Crystals of space group P-3m1: calculated Fermi velocity and density of states near the Fermi level

Listed below are 15 crystals of space group P-3m1 together with their Fermi velocity and density of states near the Fermi level. These values were obtained from calculations with WC performed in FLEUR. These calculations were performed on structures relaxed in advance with PBEsol. The mean atomic mass required no calculation of the crystal and was obtained from the formula alone.

| crystal | mean Fermi velocity (×10⁵ m/s) | mean atomic mass (u) | DOS within 0.2 eV of the Fermi level (states/eV per atom) |
|---|---|---|---|
| Al3Cu | 10.0 | 36.12 | 0.327 |
| PdPtS2 | 3.7 | 91.41 | 0.417 |
| CdAuSn2 | 8.6 | 136.70 | 0.347 |
| TaMoN2 | 6.1 | 76.23 | 0.388 |
| AlCu2Ag | 8.0 | 65.49 | 0.273 |
| PdPtSe2 | 4.7 | 114.86 | 0.508 |
| PdPtTe2 | 5.8 | 139.18 | 0.515 |
| VMnAs2 | 2.6 | 63.93 | 0.795 |
| VMnSb2 | 2.2 | 87.35 | 0.871 |
| NiMo2 | 3.7 | 83.53 | 1.091 |
| Fe2N | 2.6 | 41.90 | 1.066 |
| NiRu2 | 3.6 | 86.94 | 1.387 |
| RuMo | 4.4 | 98.51 | 0.884 |
| HfTiN2 | 4.0 | 63.59 | 0.425 |
| CoNiSe2 | 3.3 | 68.89 | 0.847 |

Among these crystals, AlCu2Ag had the lowest density of states near the Fermi level (0.273 states/eV per atom) and NiRu2 the highest (1.387 states/eV per atom). The density of states near the Fermi level and the Fermi velocity tended to move in opposite directions: where the density of states near the Fermi level was higher, the Fermi velocity was usually lower. An exception to this tendency was NiMo2: its density of states near the Fermi level was higher than that of VMnAs2 (1.091 states/eV per atom against 0.795 states/eV per atom), yet its Fermi velocity was higher (3.7 ×10⁵ m/s against 2.6 ×10⁵ m/s). Another exception involved NiRu2 and VMnSb2. Although NiRu2 had the higher density of states near the Fermi level, at 1.387 states/eV per atom against 0.871 states/eV per atom for VMnSb2, its Fermi velocity of 3.6 ×10⁵ m/s was higher than the 2.2 ×10⁵ m/s found for VMnSb2.